Change in volume per atom and distance to the site's neighbours in a set of point defects in crystals that contain tellurium

We used the unnamed code with HSE06 to calculate the change in volume per atom and distance to the site's neighbours of 12 point defects in crystals that contain tellurium. The table shows what came out.

| crystal | crystal structure | defect | change in volume (%) | mean distance to neighbours (Å) |
|---|---|---|---|---|
| Mo3Te4 | R-3 | P-doped, cell of 28 atoms | -1.29 | 2.428 |
| GaInTe2 | I4/mcm | Co-doped, cell of 32 atoms | -2.90 | 2.664 |
| AgInTe2 | I-42d | Se-doped, cell of 32 atoms | -1.15 | 2.676 |
| GaAgTe2 | I-42d | Ge-doped, cell of 32 atoms | 0.89 | 2.746 |
| PdTe | NiAs type | Se-doped, cell of 32 atoms | -0.90 | 2.747 |
| Zr5Te4 | I4/m | Cl-doped, cell of 27 atoms | -1.47 | 2.803 |
| GaTe | rock salt | Al-doped, cell of 54 atoms | 0.27 | 2.807 |
| AlAgTe2 | I-42d | Hg-doped, cell of 32 atoms | 0.98 | 2.809 |
| MgTe | wurtzite | Mo-doped, cell of 48 atoms | -0.03 | 2.812 |
| ZnTe | P6_422 | Hg-doped, cell of 24 atoms | 1.63 | 2.835 |
| VAg3Te4 | P-43m | Na-doped, cell of 32 atoms | 3.52 | 2.964 |
| BaYAgTe3 | Cmcm | Cs-doped, cell of 36 atoms | 1.15 | 3.776 |

Cs-doped BaYAgTe3 comes out with the largest distance to the site's neighbours in the table, 3.776 Å, while P-doped Mo3Te4 has the smallest, 2.428 Å. In general, the change in volume per atom and the distance to the site's neighbours go up together, although not in every case. Se-doped AgInTe2 and Cl-doped Zr5Te4 depart from this pattern. The change in volume per atom is larger for Se-doped AgInTe2 (-1.15 %) than for Cl-doped Zr5Te4 (-1.47 %), yet the distance to the site's neighbours of Se-doped AgInTe2, at 2.676 Å, is smaller than the 2.803 Å found for Cl-doped Zr5Te4.